**A table of minimum direct gap, electron affinity and ionisation energy for films that contain bismuth**

The table below lists 12 films that contain bismuth with their minimum direct gap, electron affinity and ionisation energy, all of them calculated with HSE06 in VASP. Before any of this, the structures had been relaxed with a different method, r2SCAN.

| crystal | crystal structure | film | minimum direct gap (eV) | electron affinity (eV) | ionisation energy (eV) |
|---|---|---|---|---|---|
| CsNa2Bi(110) | Heusler | 11.5 Å | 0.45 | 2.03 | 2.5 |
| Sr2Ca2BiSbO(100) | I4mm | 9.5 Å | 0.46 | 2.39 | 2.9 |
| Al3BiSbAs(11-20) | P3m1 | 6.4 Å | 0.69 | 4.62 | 5.3 |
| InBiTe2(11-20) | R-3m | 9.0 Å | 0.72 | 3.76 | 4.3 |
| Ca2AuBi(110) | Heusler | 5.3 Å | 0.76 | 2.85 | 3.3 |
| BaAgBi(11-20) | P6_3/mmc | 9.8 Å | 0.85 | 2.94 | 3.8 |
| LaBiTe2O(110) | P4/nmm | 8.5 Å | 0.92 | 3.90 | 4.8 |
| CuBiSeO(100) | P4/nmm | 7.8 Å | 1.28 | 3.52 | 4.8 |
| Al3GaBiAs3(11-20) | R3m | 8.3 Å | 1.73 | 3.80 | 5.2 |
| KBiS2(11-20) | R-3m | 10.4 Å | 1.80 | 2.96 | 4.8 |
| NaBiO3(11-20) | R-3 | 11.2 Å | 2.40 | 5.78 | 8.2 |
| SrBi2O6(11-20) | P-31m | 5.6 Å | 2.42 | 5.80 | 8.2 |

If you run down the column, SrBi2O6(11-20) has the largest minimum direct gap at 2.42 eV, and CsNa2Bi(110) has the smallest at 0.45 eV. The ionisation energy and the minimum direct gap go the same way on the whole, in that the higher the one, the larger the other, as a rule rather than without fail. Compare Al3BiSbAs(11-20) with BaAgBi(11-20). The ionisation energy is higher for Al3BiSbAs(11-20) (5.3 eV against 3.8 eV), but the minimum direct gap of Al3BiSbAs(11-20) is smaller (0.69 eV against 0.85 eV).